### Calculated formation energy and density of crystals that contain germanium

Using GPAW with r2SCAN, we computed formation energy and density for 11 crystals that contain germanium. The values follow.

| crystal | formation energy (eV/atom) | density (g/cm³) |
|---|---|---|
| Zr2Ge3Pb4C3 (P3m1) | 0.5657 | 7.7 |
| HfGe2Sn (R3m) | 0.2079 | 6.4 |
| Si5Ge11 (Pm) | 0.0212 | 4.4 |
| TaWSi2Ge2 (C2) | −0.0856 | 10.4 |
| Pd4Si3Ge2 (Amm2) | −0.1242 | 7.6 |
| RuGe (NiAs type) | −0.1553 | 9.4 |
| MoSiGe (Fdd2) | −0.1668 | 7.6 |
| CuAgHgGeSe4 (Ama2) | −0.1973 | 6.3 |
| PdRuSiGe (P2_1) | −0.3993 | 9.1 |
| TiPdSiGe (Pmn2_1) | −0.4054 | 7.0 |
| GeSn3O8 (Pmmm) | −1.8171 | 6.8 |

The density and the formation energy show no clear relation in this table. The formation energy spans from −1.8171 eV/atom for GeSn3O8 to 0.5657 eV/atom for Zr2Ge3Pb4C3.